Calculated mean nearest-neighbour distance and transverse speed of sound of crystals that contain sulfur

Calculations with PET-MAD-S 1.6, performed in UPET, provide the mean nearest-neighbour distance and transverse speed of sound of the 15 crystals that contain sulfur shown below.

\begin{tabular}{lrr}
\hline
crystal & mean nearest-neighbour distance (Å) & transverse speed of sound (km/s) \\
\hline
ZnHg2TeS2 (Imm2) & 2.467 & 1.58 \\
Ga2CuPS2 (I-4m2) & 2.313 & 2.97 \\
Ge4SeS7 (R3m) & 2.429 & 2.76 \\
Al2HgS4 (I-4) & 2.305 & 2.44 \\
WS3 (ReO3 type) & 2.331 & 2.66 \\
Mg3Zn3Se2S4 (P3m1) & 2.405 & 2.64 \\
Cd6TeS5 (C2) & 2.568 & 1.73 \\
ZnCu2PbS4 (Ama2) & 2.336 & 1.95 \\
Cd6TeSe3S2 (P3m1) & 2.617 & 1.70 \\
Nb4CS3 (P3m1) & 2.432 & 3.66 \\
Ge2Sn2Se3S (R-3m) & 2.866 & 2.35 \\
Pd2Te2SeS (Pm) & 2.557 & 1.81 \\
Mg4TeSeS2 (P3m1) & 2.512 & 2.49 \\
GaCu2BS4 (I-4) & 2.076 & 3.30 \\
Cd10Te8SeS (Pm) & 2.759 & 1.51 \\
\hline
\end{tabular}

The largest mean nearest-neighbour distance belongs to Ge2Sn2Se3S (2.866 Å), the smallest to GaCu2BS4 (2.076 Å). Crystals with a higher transverse speed of sound generally have a smaller mean nearest-neighbour distance. Compared with Al2HgS4, Nb4CS3 has a higher transverse speed of sound (3.66 km/s versus 2.44 km/s) but a larger mean nearest-neighbour distance (2.432 Å versus 2.305 Å), contrary to the general pattern.